### Distance to the site's neighbours, change in volume per atom and maximum gap near the Fermi level of point defects in crystals that contain oxygen

For 7 point defects in crystals that contain oxygen, the distance to the site's neighbours, change in volume per atom and maximum gap near the Fermi level given below were obtained from HSE06 calculations performed with VASP 6.6.1.

| crystal | crystal structure | defect | mean distance to neighbours (Å) | change in volume (%) | max. gap near the Fermi level (eV) |
|---|---|---|---|---|---|
| AlAgO2 | P6_3/mmc | 6.25% S | 2.26 | 4.2 | 2.8 |
| ZnO | zinc blende | 12.5% Pb | 2.25 | 8.1 | 1.7 |
| YGaO3 | P6_3cm | Sn-doped, cell of 30 atoms | 2.12 | 2.8 | 3.5 |
| MgO | rock salt | Be-doped, cell of 54 atoms | 2.11 | −0.5 | 6.4 |
| ZrO2 | P4_2/nmc | Pb-doped, cell of 24 atoms | 2.08 | 1.9 | 4.3 |
| CuScO2 | P6_3/mmc | P-doped, cell of 32 atoms | 1.98 | 3.9 | 2.3 |
| WO3 | P4/ncc | Te-doped, cell of 32 atoms | 1.88 | −2.1 | 2.1 |

Of all entries, AlAgO2 with 6.25% S shows the largest distance to the site's neighbours, 2.26 Å, and Te-doped WO3 the smallest, 1.88 Å. There is a tendency for the distance to the site's neighbours to increase along with the change in volume per atom: crystals with a larger change in volume per atom mostly have a larger distance to the site's neighbours. Not all crystals follow this pattern. The change in volume per atom is larger for P-doped CuScO2 (3.9 %) than for Be-doped MgO (−0.5 %), whereas the distance to the site's neighbours of P-doped CuScO2 (1.98 Å) is smaller than that of Be-doped MgO (2.11 Å).